A table of crystals that contain boron with minimum direct gaps

We ran HSE06 in VASP on 13 crystals that contain boron. What came out is the minimum direct gaps you see in the table. Before these runs, the structures had already been relaxed, using PBE+D3(BJ). One column doesn't come from the calculations: the mean atomic mass. You get that from the formula.

| crystal | structure | mean atomic mass (u) | minimum direct gap (eV) |
|---|---|---|---|
| AlB6N7 | Fmm2 | 13.6 | 4.9 |
| AlB5N6 | P-62m | 13.8 | 4.7 |
| AlB3N4 | Pmm2 | 14.4 | 4.3 |
| AlB3N4 | P-6m2 | 14.4 | 3.8 |
| B4PN3 | Pmm2 | 14.5 | 2.2 |
| AlBN2 | P-3m1 | 16.5 | 3.5 |
| B2PN | P-6m2 | 16.7 | 0.8 |
| B2PN | Pmm2 | 16.7 | 1.9 |
| Al3B3PN5 | P3m1 | 17.9 | 1.9 |
| B4AsN3 | P-6m2 | 20.0 | 0.4 |
| AlBPN | P-6m2 | 20.7 | 1.6 |
| InB5N6 | P-62m | 21.1 | 4.5 |
| AlB5P6 | P-6m2 | 22.2 | 1.1 |

Which crystal has the largest minimum direct gap? That's AlB6N7, at 4.9 eV. The smallest belongs to B4AsN3, at 0.4 eV. Now compare the minimum direct gap with the mean atomic mass. A larger minimum direct gap mostly comes with a lower mean atomic mass. But look at InB5N6 and B2PN (P-6m2). InB5N6 has the larger minimum direct gap, 4.5 eV against 0.8 eV. Yet its mean atomic mass is higher: 21.1 u against 16.7 u. Now group them. Crystals that contain phosphorus: 6 of them, mean minimum direct gap 1.6 eV. All the others: mean minimum direct gap 3.7 eV.